We calculated the formation energy, Young's modulus and elastic constant C11 of 10 crystals of three elements with PBEsol+D3 in SIESTA 5.4.2. The table collects the results.

\begin{tabular}{lrrrr}
\hline
crystal & structure & formation energy (eV/atom) & Young's modulus (GPa) & C11 (GPa) \\
\hline
In2SeS & P6\_3mc & -0.593 & 47 & 72 \\
Al2SeS & P6\_3mc & -0.820 & 56 & 104 \\
SiSnC2 & R3m & 0.442 & 290 & 345 \\
GaIn3Se4 & P3m1 & -0.521 & 45 & 72 \\
Ag2SiF6 & Fm-3m & -2.308 & 49 & 74 \\
Ga2TeSe & P3m1 & -0.428 & 46 & 82 \\
GaIn3Te4 & P3m1 & -0.292 & 34 & 56 \\
P2Te2Se & R-3m & 0.050 & 83 & 130 \\
LiInS2 & R-3m & -1.130 & 102 & 132 \\
BiSbSe3 & R3m & -0.350 & 77 & 102 \\
\hline
\end{tabular}

The data show no clear connection between the formation energy and the elastic constant C11. The formation energy ranges from -2.308 eV/atom for Ag2SiF6 to 0.442 eV/atom for SiSnC2.